# Shear modulus, transverse speed of sound and longitudinal speed of sound of crystals with the cubic perovskite structure that contain oxygen

This entry collects shear modulus, transverse speed of sound and longitudinal speed of sound for 16 crystals with the cubic perovskite structure that contain oxygen. None of the values is measured: I calculated all of them in the unnamed code with PBE.

<table>
<tr><th>crystal</th><th>shear modulus (GPa)</th><th>transverse speed of sound (km/s)</th><th>longitudinal speed of sound (km/s)</th></tr>
<tr><td>CaTiO3</td><td>104</td><td>5.2</td><td>9.03</td></tr>
<tr><td>YAlO3</td><td>137</td><td>5.1</td><td>8.48</td></tr>
<tr><td>NaNbO3</td><td>103</td><td>4.9</td><td>8.59</td></tr>
<tr><td>SrTiO3</td><td>109</td><td>4.7</td><td>7.95</td></tr>
<tr><td>LaAlO3</td><td>128</td><td>4.5</td><td>7.53</td></tr>
<tr><td>AlSbO3</td><td>112</td><td>4.3</td><td>7.41</td></tr>
<tr><td>BaTiO3</td><td>106</td><td>4.2</td><td>7.15</td></tr>
<tr><td>SrNbO3</td><td>81</td><td>3.8</td><td>7.05</td></tr>
<tr><td>SrRuO3</td><td>82</td><td>3.6</td><td>6.58</td></tr>
<tr><td>CaRuO3</td><td>67</td><td>3.6</td><td>6.98</td></tr>
<tr><td>BaSnO3</td><td>88</td><td>3.6</td><td>6.03</td></tr>
<tr><td>PbTiO3</td><td>91</td><td>3.4</td><td>6.04</td></tr>
<tr><td>PbZrO3</td><td>78</td><td>3.1</td><td>5.75</td></tr>
<tr><td>YCoO3</td><td>56</td><td>3.0</td><td>6.54</td></tr>
<tr><td>MnHgO3</td><td>57</td><td>2.5</td><td>5.25</td></tr>
<tr><td>HgReO3</td><td>69</td><td>2.4</td><td>5.11</td></tr>
</table>

Where one crystal has a higher shear modulus than another, its transverse speed of sound is usually higher too. Compare LaAlO3 and CaTiO3. Although the shear modulus of LaAlO3 (128 GPa) is higher than that of CaTiO3 (104 GPa), the transverse speed of sound of LaAlO3 (4.5 km/s) is lower than that of CaTiO3 (5.2 km/s).